The table below lists 14 crystals that contain nitrogen with their transverse speed of sound, density, shear modulus and minimum direct gap, all calculated with HSE06 in the unnamed plane-wave code.

| crystal | structure | transverse speed of sound (km/s) | density (g/cm³) | shear modulus (GPa) | minimum direct gap (eV) |
|---|---|---|---|---|---|
| SbNO | I2_12_12_1 | 1.829 | 4.088 | 14 | 3.0 |
| MgSn3C4N8 | R-3m | 2.607 | 3.774 | 26 | 2.7 |
| AsNO | I2_12_12_1 | 2.880 | 3.857 | 32 | 4.7 |
| Zr2N2O | I4/mmm | 3.179 | 4.271 | 43 | 3.1 |
| ZnWN2 | P6_3/mmc | 3.395 | 11.791 | 136 | 2.4 |
| GaIn4N5 | R-3m | 3.454 | 8.397 | 100 | 1.4 |
| TiGeN2O | Cc | 3.507 | 3.563 | 44 | 4.1 |
| La2TaN3O | Immm | 3.541 | 8.326 | 104 | 1.3 |
| In3BN4 | P-43m | 3.587 | 6.903 | 89 | 1.4 |
| MgWN2 | P6_3/mmc | 4.638 | 10.229 | 220 | 2.4 |
| PNO | I2_12_12_1 | 4.705 | 2.665 | 59 | 7.2 |
| GaN | rock salt | 4.710 | 7.458 | 165 | 4.2 |
| Sc4GaN5 | R-3m | 5.354 | 4.869 | 140 | 2.5 |
| Al4GaN5 | R-3m | 6.708 | 4.887 | 220 | 5.7 |

Crystals with a higher shear modulus mostly have a higher transverse speed of sound as well, although this is a tendency rather than a strict rule. An exception appears with ZnWN2 and PNO. The transverse speed of sound of ZnWN2 is lower (3.395 km/s, against 4.705 km/s for PNO), even though ZnWN2 has the higher shear modulus (136 GPa, against 59 GPa). Likewise, MgWN2 and Sc4GaN5 do not follow the tendency. With 220 GPa, the shear modulus of MgWN2 is higher than the 140 GPa of Sc4GaN5, but its transverse speed of sound of 4.638 km/s is lower than the 5.354 km/s found for Sc4GaN5. Among these crystals, Al4GaN5 has the highest transverse speed of sound, at 6.708 km/s, and SbNO the lowest transverse speed of sound, at 1.829 km/s.

Calculations of this kind do not tell us whether all of these crystals can actually be made. Some of them exist only on paper.